# Results on minimum direct gap and effective electron mass for crystals that contain oxygen

For 7 crystals that contain oxygen, the minimum direct gap and effective electron mass have been calculated with AM05, using ABINIT 10.8.3. The results are collected in the table below. Structural relaxation had been carried out in advance with PBEsol, and the resulting geometries were used as given. The mean atomic mass listed in the table is not a result of the calculations but follows directly from the chemical formula.

| crystal | minimum direct gap (eV) | mean atomic mass (u) | electron mass (mₑ) |
|---|---|---|---|
| MgZnO2 (Pm) | 1.8 | 30 | 0.27 |
| Mg2ZnSnO4 (I4mm) | 2.3 | 37 | 0.31 |
| BaO (NiAs type) | 2.4 | 77 | 0.51 |
| SrTiO3 (cubic perovskite) | 2.2 | 37 | 0.55 |
| TiO2 (I4_1/amd) | 2.4 | 27 | 0.56 |
| Ba2ZrTiO6 (Fm-3m) | 2.3 | 51 | 0.58 |
| TiSiO4 (F-43m) | 4.4 | 23 | 3.65 |

Of the crystals in the table, TiSiO4 has the largest minimum direct gap, at 4.4 eV, and MgZnO2 the smallest, at 1.8 eV. A larger minimum direct gap is, for the most part, accompanied by a larger effective electron mass. This does not hold for BaO and Ba2ZrTiO6. The minimum direct gap is 2.4 eV for BaO and 2.3 eV for Ba2ZrTiO6, while the effective electron mass is 0.51 mₑ and 0.58 mₑ, so the effective electron mass of BaO is smaller.